Computed values of effective hole mass and band gap for crystals of four elements

Calculated values of effective hole mass and band gap are given below for 15 crystals of four elements. All were obtained with MGGAC using VASP 6.6.1. All crystal structures had first been relaxed with HSE06 before the values were calculated.

| crystal | structure | hole mass (mₑ) | band gap (eV) |
|---|---|---|---|
| LiAl2AgSe4 | I-4 | 1.6 | 3.3 |
| LiAl2AgTe4 | I-4 | 0.6 | 3.0 |
| AlGa2Ag3S6 | P31m | 0.7 | 1.9 |
| LiAl2AgS4 | I-4 | 1.7 | 3.6 |
| MgPb2SeS2 | I4/mmm | 0.5 | 1.6 |
| Zn4SiGeO8 | I-4 | 2.9 | 3.1 |
| MgSn2SeS2 | I4/mmm | 0.2 | 0.8 |
| Al2GaAg3S6 | P31m | 0.7 | 2.3 |
| MgGe2SeS2 | I4/mmm | 0.1 | 0.8 |
| YSc2InN4 | P4mm | 0.4 | 1.0 |
| Mg5HgSe2S4 | P3m1 | 0.6 | 2.3 |
| SrGe2PbO6 | R-3m | 1.5 | 0.8 |
| Mg2CdHg2Te5 | C222_1 | 0.3 | 1.8 |
| Sc2GeSnO7 | Cm | 2.2 | 4.7 |
| Sc2AlInN4 | P4mm | 0.6 | 0.9 |

Crystals with a larger band gap tend to have a larger effective hole mass as well. An exception is formed by Mg2CdHg2Te5 and SrGe2PbO6: the band gap of Mg2CdHg2Te5 (1.8 eV) is larger than that of SrGe2PbO6 (0.8 eV), yet its effective hole mass (0.3 mₑ) is smaller than that of SrGe2PbO6 (1.5 mₑ). For the 3 crystals that contain lithium, the band gap averages 3.3 eV, whereas the remaining crystals average 1.8 eV. A steady fall of the band gap is observed down the group in the series LiAl2AgS4 3.6 eV, LiAl2AgSe4 3.3 eV, LiAl2AgTe4 3.0 eV, in which only one element is changed.